# Values of electron affinity, minimum direct gap, ionisation energy and surface energy relative to the bulk and H2 for films that contain germanium

For 11 films that contain germanium, the table gives the electron affinity, minimum direct gap, ionisation energy and surface energy relative to the bulk and H2, all calculated in CP2K 2026.2 at the PBE level.

```json
[
  {"crystal": "Si2GeSn(11-20)", "crystal structure": "P3m1", "film": "6.2 Å, H-capped", "electron affinity (eV)": 3.103, "minimum direct gap (eV)": 2.377, "ionisation energy (eV)": 5.1, "surface energy against bulk and H2 (J/m²)": 0.196},
  {"crystal": "SiGe(11-20)", "crystal structure": "wurtzite", "film": "7.9 Å, H-capped", "electron affinity (eV)": 3.079, "minimum direct gap (eV)": 2.127, "ionisation energy (eV)": 4.9, "surface energy against bulk and H2 (J/m²)": 0.243},
  {"crystal": "SiGe4Sn(11-20)", "crystal structure": "P3m1", "film": "4.1 Å, H-capped", "electron affinity (eV)": 3.252, "minimum direct gap (eV)": 2.004, "ionisation energy (eV)": 5.0, "surface energy against bulk and H2 (J/m²)": 0.281},
  {"crystal": "Si5Ge(010)", "crystal structure": "Imm2", "film": "5.8 Å, H-capped", "electron affinity (eV)": 3.105, "minimum direct gap (eV)": 1.550, "ionisation energy (eV)": 4.7, "surface energy against bulk and H2 (J/m²)": 0.089},
  {"crystal": "SiGe2Sn3(11-20)", "crystal structure": "P3m1", "film": "6.4 Å, H-capped", "electron affinity (eV)": 3.830, "minimum direct gap (eV)": 1.227, "ionisation energy (eV)": 4.8, "surface energy against bulk and H2 (J/m²)": 0.263},
  {"crystal": "SiGe2Sn(11-20)", "crystal structure": "R3m", "film": "8.3 Å, H-capped", "electron affinity (eV)": 3.628, "minimum direct gap (eV)": 1.221, "ionisation energy (eV)": 4.6, "surface energy against bulk and H2 (J/m²)": 0.241},
  {"crystal": "Si3Ge2(100)", "crystal structure": "C2/m", "film": "11.4 Å, H-capped", "electron affinity (eV)": 3.551, "minimum direct gap (eV)": 1.155, "ionisation energy (eV)": 4.7, "surface energy against bulk and H2 (J/m²)": 0.300},
  {"crystal": "Si3GeSn2(100)", "crystal structure": "Imm2", "film": "6.2 Å, H-capped", "electron affinity (eV)": 3.401, "minimum direct gap (eV)": 1.085, "ionisation energy (eV)": 4.5, "surface energy against bulk and H2 (J/m²)": 0.209},
  {"crystal": "Si2Ge3Sn(010)", "crystal structure": "Imm2", "film": "6.1 Å, H-capped", "electron affinity (eV)": 3.182, "minimum direct gap (eV)": 1.043, "ionisation energy (eV)": 4.0, "surface energy against bulk and H2 (J/m²)": 0.208},
  {"crystal": "SiGe2(100)", "crystal structure": "C2/m", "film": "18.0 Å, H-capped", "electron affinity (eV)": 3.672, "minimum direct gap (eV)": 0.885, "ionisation energy (eV)": 4.4, "surface energy against bulk and H2 (J/m²)": 0.255},
  {"crystal": "SiGeSn2(001)", "crystal structure": "C2/m", "film": "15.0 Å, H-capped", "electron affinity (eV)": 4.207, "minimum direct gap (eV)": 0.308, "ionisation energy (eV)": 4.5, "surface energy against bulk and H2 (J/m²)": 0.754}
]
```

The ionisation energy and the minimum direct gap mostly move together, so a higher ionisation energy usually means a larger minimum direct gap. SiGeSn2(001) doesn't follow this tendency: its ionisation energy is higher than that of Si2Ge3Sn(010) (4.5 eV against 4.0 eV), yet its minimum direct gap is smaller (0.308 eV against 1.043 eV).